Table: ionisation energy, minimum direct gap and electron affinity for films that contain germanium

For this entry we calculated the ionisation energy, minimum direct gap and electron affinity of 11 films that contain germanium, using HSE06@PBE as implemented in GPAW 26.7.0. Before these calculations, all structures had been relaxed with PBE.

```
crystal,crystal structure,film,ionisation energy (eV),minimum direct gap (eV),electron affinity (eV)
GeSnTeSe(11-20),R3m,6.4 Å,4.996,1.302,4.054
HfGeO4(100),I-4m2,3.9 Å,9.122,4.922,4.371
ZnGeN2(010),Pna2_1,9.7 Å,6.944,2.840,4.138
SiGe2Sn(110),I-42d,"4.2 Å, H-capped",5.352,2.611,2.921
Si2Ge(001),C2/m,"10.1 Å, H-capped",5.274,2.127,3.335
SiGeN2O(010),Cc,8.6 Å,7.474,3.644,3.868
GeO2(100),Pbcn,4.4 Å,9.405,3.783,5.622
Ge2SiN4(010),P2_1/m,6.1 Å,7.006,2.504,4.502
GeSnO4(001),P2_1/c,9.9 Å,8.857,2.059,6.833
BaGeF6(11-20),R-3m,3.7 Å,10.623,8.211,2.470
GeSiC2(110),I-42d,"9.5 Å, H-capped",5.388,3.089,2.299
```

The largest minimum direct gap belongs to BaGeF6(11-20), with 8.211 eV, and the smallest minimum direct gap to GeSnTeSe(11-20), with 1.302 eV. The minimum direct gap and the ionisation energy mostly rise together here, with a few crystals out of step. An exception to watch for is GeSiC2(110). Its minimum direct gap of 3.089 eV is above the 2.059 eV of GeSnO4(001), and still its ionisation energy (5.388 eV) is lower than that of GeSnO4(001) (8.857 eV). If we take only the 3 crystals that contain tin, the minimum direct gap averages 1.991 eV. Over the remaining crystals it averages 3.890 eV.